### On the volume per atom and density of crystals of space group P2/m

We calculated the volume per atom and density of 18 crystals of space group P2/m with rev-vdW-DF2, using Quantum ESPRESSO, and the results are given below. The mean atomic mass was derived from the formula rather than computed.

\begin{tabular}{lrrr}
\hline
crystal & volume per atom (Å³) & density (g/cm³) & mean atomic mass (u) \\
\hline
SnPbBr4 & 34.87 & 5.1 & 107.59 \\
MoSnTe4 & 28.82 & 7.0 & 120.84 \\
ZrHfTi2Te8 & 28.23 & 6.8 & 115.52 \\
CdPbCl4 & 27.98 & 4.6 & 76.90 \\
ZrHfTe2Se2 & 27.91 & 6.8 & 113.81 \\
ZrWTe4 & 27.17 & 8.0 & 130.91 \\
CoAgTe4 & 25.03 & 7.5 & 112.87 \\
Zr2HfTiSe8 & 24.27 & 5.9 & 86.71 \\
Zr2HfNbSe8 & 24.16 & 6.2 & 90.47 \\
ZrSeS & 23.96 & 4.7 & 67.42 \\
MoSnSe4 & 23.58 & 6.2 & 88.42 \\
ZrHfTa2Se8 & 23.27 & 7.5 & 105.28 \\
PtSnSe2S2 & 22.53 & 6.6 & 89.31 \\
Hf3TiS8 & 21.41 & 5.4 & 69.98 \\
PtMoSe4 & 21.22 & 7.9 & 101.15 \\
MoSnS4 & 20.69 & 4.6 & 57.15 \\
TiPtS4 & 18.97 & 5.4 & 61.86 \\
PtMoS4 & 18.58 & 6.2 & 69.88 \\
\hline
\end{tabular}

Where the mean atomic mass was higher, the volume per atom was usually larger too. ZrHfTa2Se8 and CdPbCl4 went against this. ZrHfTa2Se8 had the higher mean atomic mass, 105.28 u against 76.90 u, but its volume per atom, 23.27 Å³, was smaller than the 27.98 Å³ of CdPbCl4. The tendency also failed for ZrWTe4 and SnPbBr4. Here ZrWTe4 was the crystal with the higher mean atomic mass, 130.91 u compared with 107.59 u, and still its volume per atom was smaller than that of SnPbBr4: 27.17 Å³ against 34.87 Å³. The smallest volume per atom in the table belonged to PtMoS4 (18.58 Å³), the largest to SnPbBr4 (34.87 Å³). Along MoSnS4 20.69 Å³, MoSnSe4 23.58 Å³, MoSnTe4 28.82 Å³, with one element stepping down its group, each step raised the volume per atom. The mean volume per atom was 20.32 Å³ for the 4 crystals that contain platinum, against 25.81 Å³ for the rest.

The calculations gave no answer on whether each of these crystals can be made. Some have been described only on paper.